Point defects in crystals that contain zirconium: change in volume per atom and distance to the site's neighbours

We use MACE 0.3.16 to calculate, with MACE-MPA-0, the change in volume per atom and distance to the site's neighbours of 13 point defects in crystals that contain zirconium. The table collects the results.

| crystal | crystal structure | defect | change in volume (%) | mean distance to neighbours (Å) |
|---|---|---|---|---|
| Zr2InC | P6_3/mmc | Zn-doped, cell of 32 atoms | -0.69 | 3.2445 |
| Zr2Ti3 | Cm | Ta-doped, cell of 30 atoms | 0.06 | 2.9920 |
| Sc2ZrAs2Se2 | Pmmm | 12.5% Sn, +4.5% biaxial strain in the (010) plane | 0.77 | 2.8284 |
| ZrO2 | Pca2_1 | Ti-doped, cell of 48 atoms | -0.28 | 2.1509 |
| Zr3Hf2CN4 | R-3m | 16.7% Ta | -1.21 | 2.2261 |
| ZrHfN2 | P-6m2 | 25% Na | 0.52 | 2.3638 |
| Ba2ZrSnO6 | Fm-3m | Al-doped, cell of 40 atoms | -1.85 | 2.0292 |
| ZrHf5N6 | C2/m | 5.56% O | 0.31 | 2.3572 |
| SrZrTeO6 | P312 | Hf-doped, cell of 54 atoms | -0.32 | 2.0951 |
| ZrTiN2 | P-6m2 | 11.1% Hf | 1.26 | 2.2067 |
| Zr3WMo2N6 | R3 | 11.1% Hf | -0.13 | 2.2351 |
| ZrTiO4 | P2/c | Hf-doped, cell of 36 atoms | -0.48 | 2.0843 |
| ZrTi2Pb3O9 | Pmm2 | 5.56% N | 1.03 | 2.0660 |

Here the distance to the site's neighbours gives no clear guide to the change in volume per atom. The distance to the site's neighbours ranges from 2.0292 Å for Al-doped Ba2ZrSnO6 to 3.2445 Å for Zn-doped Zr2InC.